Calculations with PBE, carried out in ABINIT, yielded the defect formation energy and maximum atomic spin moment of the 11 point defects in crystals that contain nitrogen shown in the table.

```
crystal,crystal structure,defect,defect formation energy (eV),max. spin moment of an atom (μB)
ScN,rock salt,"Sc vacancy, cell of 31 atoms",9.2,0.06
AlIn2N3,Cmc2_1,"Al vacancy, cell of 23 atoms",8.6,0.61
Ga4InN5,R3m,"Ga vacancy (site 4 of 4), cell of 29 atoms",6.7,0.61
Al5GaN6,P31m,"N vacancy (site 1 of 3), cell of 35 atoms",5.9,0.05
Si3N4,P31c,"N vacancy (site 1 of 4), cell of 27 atoms",5.4,0.22
Si5GeN8,I-4,"N vacancy (next to 1 Ge and 2 Si), cell of 27 atoms",3.9,0.18
In6P5N,C222,"In vacancy (next to 1 N), cell of 23 atoms",3.9,0.26
AlBN2,Cm,"B interstitial, cell of 33 atoms",3.3,0.20
GaAl3N4,Pmc2_1,"H interstitial, cell of 33 atoms",3.2,0.15
ZrSi5N8,I-4,"N interstitial, cell of 29 atoms",2.7,0.36
Al3GaB2N6,Cm,"Al interstitial, cell of 37 atoms",2.0,0.17
```

The maximum atomic spin moment and the defect formation energy vary largely independently of each other in the table. The defect formation energy ranges from 2.0 eV for the Al interstitial in Al3GaB2N6 to 9.2 eV for the Sc vacancy in ScN. Only neutral defects are considered, and the exchange of atoms is taken to be with the pure elements.